We ran EAM calculations in LAMMPS 22 Jul 2025 for 6 crystals of space group I4/mmm, and the table gives their volumes per atom. The mean atomic mass is fixed by the chemical formula rather than computed.

```json
[
  {"crystal": "Al4Pt", "volume per atom (Å³)": 15.8, "mean atomic mass (u)": 61},
  {"crystal": "Ag3Pt4", "volume per atom (Å³)": 15.7, "mean atomic mass (u)": 158},
  {"crystal": "Cu3Au", "volume per atom (Å³)": 13.2, "mean atomic mass (u)": 97},
  {"crystal": "TiAl4", "volume per atom (Å³)": 16.9, "mean atomic mass (u)": 31},
  {"crystal": "Fe3Ni2", "volume per atom (Å³)": 11.4, "mean atomic mass (u)": 57},
  {"crystal": "TaCo2W2", "volume per atom (Å³)": 14.7, "mean atomic mass (u)": 133}
]
```

Sorting the crystals by volume per atom leaves the mean atomic masses without a clear trend. No crystal here exceeds the volume per atom of TiAl4, which is 16.9 Å³, and none falls below that of Fe3Ni2, which is 11.4 Å³. With a volume per atom of 15.8 Å³ for Al4Pt and 15.7 Å³ for Ag3Pt4, the two are close in volume per atom. Their mean atomic masses, 61 u and 158 u, are clearly apart.